Calculated values of change in volume per atom and distance to the site's neighbours are given below for 8 point defects in crystals that contain phosphorus. All calculations were performed with PBEsol in VASP 6.6.1.

\begin{tabular}{lrrrr}
\hline
crystal & crystal structure & defect & change in volume (\%) & mean distance to neighbours (Å) \\
\hline
AlIn2SbP2 & P3m1 & Te-doped, cell of 24 atoms & 3.3 & 2.82 \\
Au2P3 & C2/m & 16.7\% Te & 9.2 & 2.75 \\
Au2PbP2 & Cmcm & Mg-doped, cell of 30 atoms & 0.8 & 2.51 \\
GaIn2P3 & P3m1 & Mg-doped, cell of 24 atoms & -0.7 & 2.49 \\
TaNb3P4 & Cm & 11.1\% Mo & -0.9 & 2.49 \\
Ga4As3P & Pm & 8.33\% Ge & 0.0 & 2.41 \\
GaInAsP & Pmm2 & C-doped, cell of 32 atoms & -3.0 & 2.11 \\
BP & zinc blende & Si-doped, cell of 54 atoms & 0.3 & 2.01 \\
\hline
\end{tabular}

Where the distance to the site's neighbours is larger, the change in volume per atom is usually larger too. One exception is given by TaNb3P4 with 11.1% Mo and Si-doped BP, with values of distance to the site's neighbours of 2.49 Å and 2.01 Å and values of change in volume per atom of -0.9 % and 0.3 %. Here the crystal with the larger distance to the site's neighbours, TaNb3P4 with 11.1% Mo, has the smaller change in volume per atom.